Results for point defects in crystals that contain oxygen: change in volume per atom and gap between filled and empty levels

I ran HSE06 calculations in the unnamed plane-wave code for 10 point defects in crystals that contain oxygen, and the table gives the resulting change in volume per atom and gap between filled and empty levels.

| crystal | crystal structure | defect | change in volume (%) | gap between filled and empty levels (eV) |
|---|---|---|---|---|
| PbTiO3 | P4mm | Si-doped, cell of 40 atoms | 0.990 | 1.7 |
| BaMoO4 | I4_1/a | 12.5% Sr | -1.525 | 5.7 |
| Y2Si2O7 | C2/m | 10% Sc | -1.334 | 6.6 |
| HfO2 | P4_2/nmc | 25% W | -2.942 | 2.9 |
| ZnWO4 | P2/c | Cd-doped, cell of 24 atoms | 3.755 | 4.6 |
| Ta2O5 | Cmmm | V-doped, cell of 28 atoms | -1.384 | 3.3 |
| LiO | P6_3/mmc | Co-doped, cell of 72 atoms | 0.532 | 2.4 |
| Si2N2O | Cmc2_1 | 6.25% Ru | 1.652 | 2.9 |
| SnO2 | rutile | 3.12% Se | 2.986 | 1.7 |
| SiSn6O8 | F-43m | 16.7% Ge | -2.150 | 2.4 |

The change in volume per atom did not follow the gap between filled and empty levels in any clear way here.